# Elastic constant C33, Debye temperature, volume per atom and density of crystals that contain bismuth

Here we look at 9 crystals that contain bismuth. Their elastic constant C33, Debye temperature, volume per atom and density were calculated in GPAW with PBE, and the table below shows the results.

| crystal | structure | C33 (GPa) | elastic Debye temperature (K) | volume per atom (Å³) | density (g/cm³) |
|---|---|---|---|---|---|
| InBi | wurtzite | 61.0 | 140 | 39.8 | 6.755 |
| K2Ca2BiAs | P4mm | 31.2 | 171 | 37.7 | 3.245 |
| BaAgBi | P6_3/mmc | 42.0 | 174 | 34.3 | 7.336 |
| BaAuBi | P6_3/mmc | 48.0 | 158 | 33.9 | 8.864 |
| CaMg2Bi2 | P-3m1 | 59.6 | 213 | 30.7 | 5.485 |
| Mg3Bi2 | P-3m1 | 67.9 | 169 | 28.5 | 5.716 |
| NiPdBi2 | P-3m1 | 122.8 | 195 | 21.5 | 11.251 |
| Li3LaBiP | P3m1 | 93.4 | 282 | 21.2 | 5.210 |
| KHf2BiO6 | P4/mmm | 350.6 | 438 | 14.2 | 8.207 |

Of all the crystals here, KHf2BiO6 has the highest Debye temperature (438 K), while InBi has the lowest (140 K). If you plot the Debye temperature against the volume per atom, most points follow a falling trend, so a larger volume per atom usually means a lower Debye temperature. You can see an exception in K2Ca2BiAs and BaAuBi: K2Ca2BiAs has the larger volume per atom of the two, 37.7 Å³ compared with 33.9 Å³, and still its Debye temperature (171 K) is higher than that of BaAuBi (158 K). Likewise, the Debye temperature of BaAgBi, 174 K, is higher than that of Mg3Bi2, 169 K, even though the volume per atom of BaAgBi is larger (34.3 Å³ versus 28.5 Å³).